Elastic constant C13, shear modulus and longitudinal speed of sound in a set of crystals that contain arsenic

For 8 crystals that contain arsenic, the elastic constant C13, shear modulus and longitudinal speed of sound were calculated with r2SCAN+rVV10, using the unnamed code, and are listed in the table.

| crystal | C13 (GPa) | shear modulus (GPa) | longitudinal speed of sound (km/s) |
|---|---|---|---|
| RbPb2AsBr2 (P-6m2) | 23 | 14 | 2.850 |
| Ca4As2O (I4/mmm) | 31 | 47 | 6.053 |
| AlGaSbAs (R3m) | 32 | 39 | 4.965 |
| In2AsP (P3m1) | 36 | 31 | 4.508 |
| In3As2P (P3m1) | 36 | 30 | 4.415 |
| Al3As2P (P3m1) | 41 | 47 | 6.610 |
| GaAlAs2 (P-4m2) | 55 | 46 | 5.515 |
| MgSiAs2 (I-42d) | 56 | 32 | 5.495 |

The 3 crystals that contain aluminium have a mean shear modulus of 44 GPa, while the others have a mean of 31 GPa. Crystals with a higher shear modulus tend to have a higher longitudinal speed of sound as well. One exception is AlGaSbAs. Its shear modulus of 39 GPa is higher than the 32 GPa of MgSiAs2, but its longitudinal speed of sound, 4.965 km/s, is lower than that of MgSiAs2, 5.495 km/s.